## Volume per atom and minimum direct gap for a set of crystals of four elements

Using PBE as implemented in the unnamed plane-wave code, the volume per atom and minimum direct gap of 6 crystals of four elements were calculated. The results are shown below.

<table>
<tr><th>crystal</th><th>volume per atom (Å³)</th><th>minimum direct gap (eV)</th></tr>
<tr><td>Cs2AgBiF6 (Fm-3m)</td><td>21.71</td><td>3.5</td></tr>
<tr><td>Cs2AgBiBr6 (Fm-3m)</td><td>37.81</td><td>2.3</td></tr>
<tr><td>BaAg2GeS4 (I-42m)</td><td>24.25</td><td>1.2</td></tr>
<tr><td>CaAlSiH (P3m1)</td><td>17.46</td><td>1.2</td></tr>
<tr><td>Cs2NaBiF6 (Fm-3m)</td><td>20.45</td><td>5.2</td></tr>
<tr><td>AlZnInO4 (R3m)</td><td>11.59</td><td>1.8</td></tr>
</table>

The volume per atom does not follow the minimum direct gap in any clear way here.